Calculations with PET-OMat-S in UPET 0.3.1 give the change in volume per atom and distance to the site's neighbours of 10 point defects in crystals that contain titanium, collected in the table.

```
crystal,crystal structure,defect,change in volume (%),mean distance to neighbours (Å)
HfTiPb2O6,Pmm2,8.33% F,0.143,2.058
Ti2NbCN2,P-3m1,11.1% Ta,0.087,2.160
MgTiB2O6,R-3,"In-doped, cell of 40 atoms",1.750,2.187
ScTiC2,R-3m,14.3% Hf,-0.148,2.291
TiZn2O4,P4_322,"Au-doped, cell of 28 atoms",2.521,2.324
Ba3ZrTi2O9,Amm2,5.56% P,5.014,2.403
TiNiSn,half-Heusler,"Zr-doped, cell of 24 atoms",1.330,2.620
TiNiSi2,P4/mmm,12.5% Pd,1.499,2.709
TiTaAl4,Amm2,"Ge-doped, cell of 36 atoms",-0.002,2.858
Ti4AlN3,P6_3/mmc,25% In,1.267,3.005
```

The data give no clear link between the distance to the site's neighbours and the change in volume per atom. The 4 crystals that contain oxygen have a mean distance to the site's neighbours of 2.243 Å, the others one of 2.607 Å. The largest distance to the site's neighbours belongs to Ti4AlN3 with 25% In (3.005 Å), the smallest to HfTiPb2O6 with 8.33% F (2.058 Å). A nearly equal distance to the site's neighbours does not imply a similar change in volume per atom: ScTiC2 with 14.3% Hf and Au-doped TiZn2O4 show 2.291 Å and 2.324 Å, but -0.148 % and 2.521 %.